### Calculated net spin moment per atom and work function for films that contain cobalt

The values below were calculated, not measured. They cover net spin moment per atom and work function for 6 films that contain cobalt and were obtained with revPBE in GPAW. These calculations used structures relaxed previously with PBEsol.

| crystal | crystal structure | film | net moment per atom (μB) | work function (eV) |
|---|---|---|---|---|
| Fe4Co(100) | – | 11 Å, Fe at the surface | 2.39 | 3.40 |
| FeCo3(11-20) | P-6m2 | 3.7 Å | 2.08 | 3.05 |
| Co3Cu(100) | I4/mmm | 7.0 Å | 1.29 | 3.94 |
| Co3Pt2(111) | – | 10 Å, Pt at the surface | 1.11 | 5.01 |
| Fe3CoB4(001) | – | 8 Å, Co at the surface | 0.67 | 4.82 |
| CoCu3(111) | Cu3Au type | 4.1 Å | 0.45 | 4.02 |

On the whole, a larger net spin moment per atom went with a smaller work function in this table. Against this tendency, Co3Pt2(111) had a larger net spin moment per atom than CoCu3(111) (1.11 μB and 0.45 μB) but a larger work function (5.01 eV and 4.02 eV). In work function, the table spanned 3.05 eV (FeCo3(11-20)) to 5.01 eV (Co3Pt2(111)).